**Mean nearest-neighbour distances of crystals of two elements**

Below are 19 crystals of two elements. The columns give their mean nearest-neighbour distances. These values come from MACE-MPA-0 calculations in MACE. Mean atomic mass is taken from the formula. It is not part of the computed results.

| crystal | structure | mean nearest-neighbour distance (Å) | mean atomic mass (u) |
|---|---|---|---|
| CsRb | CsCl type | 4.9984 | 109.19 |
| Cs2S | P6_3/mmc | 3.5579 | 99.29 |
| SrPb | Cmcm | 3.3241 | 147.41 |
| LuZr | P-6m2 | 3.2433 | 133.10 |
| ZnAu | CsCl type | 2.7584 | 131.18 |
| RhIr2 | CdI2 type | 2.7159 | 162.45 |
| RhRu | C2/m | 2.6808 | 101.99 |
| RuMo | P-3m1 | 2.6541 | 98.51 |
| NiIr | Fd-3m | 2.6400 | 125.46 |
| CoW | WC type | 2.6207 | 121.39 |
| Ni2Rh3 | C2/m | 2.5878 | 85.22 |
| WSi2 | P6_222 | 2.5500 | 80.00 |
| Co3Ir | P3m1 | 2.5005 | 92.25 |
| YCo5 | P6/mmm | 2.4993 | 63.93 |
| SiGe11 | P3m1 | 2.4576 | 68.92 |
| Ni2Ru3 | P-3m1 | 2.4369 | 84.12 |
| SiGe | Amm2 | 2.4034 | 50.36 |
| FeB4 | Pnnm | 1.7546 | 19.82 |
| SiO2 | Fddd | 1.6216 | 20.03 |

Of all crystals here, CsRb has the largest mean nearest-neighbour distance. Its value is 4.9984 Å. The smallest mean nearest-neighbour distance is that of SiO2, at 1.6216 Å. The mean atomic mass mostly grows with the mean nearest-neighbour distance. A few crystals may break this pattern. Compare CsRb with RhIr2. The mean nearest-neighbour distance is larger for CsRb, at 4.9984 Å against 2.7159 Å. The mean atomic mass of CsRb, 109.19 u, is nevertheless lower than that of RhIr2, 162.45 u. Compare RhIr2 with RhRu. Their mean nearest-neighbour distances are close, 2.7159 Å and 2.6808 Å. Their mean atomic masses are not, 162.45 u and 101.99 u.